For 13 crystals of space group Cm, we compute the band gaps with LAK, using VASP 6.6.1, and collect the results in the table below. The calculations use crystal structures that we relax beforehand with rev-vdW-DF2. Unlike the other columns, the mean atomic mass is not a calculated result but follows from the formula.

\begin{tabular}{lrr}
\hline
crystal & mean atomic mass (u) & band gap (eV) \\
\hline
GePb3O4 & 94.78 & 1.90 \\
InB5N6 & 21.08 & 3.05 \\
SrSn3O4 & 63.47 & 1.07 \\
Ni3GeO4 & 39.09 & 0.40 \\
CrFeI4 & 102.57 & 0.00 \\
TiMoSnS6 & 50.54 & 0.00 \\
MgSn3O4 & 55.55 & 1.62 \\
TiMoSnSe6 & 81.82 & 0.00 \\
TiPt2SnSe6S2 & 91.22 & 0.49 \\
Cu3GeO4 & 40.91 & 0.00 \\
CrFeBr4 & 71.24 & 0.00 \\
W3Se2S4 & 93.08 & 1.16 \\
TiMoSnTe6 & 114.24 & 0.00 \\
\hline
\end{tabular}

For this set of crystals, knowing the band gap tells us little about the mean atomic mass. The 3 crystals that contain molybdenum have a mean band gap of 0.00 eV, while the others average 0.97 eV.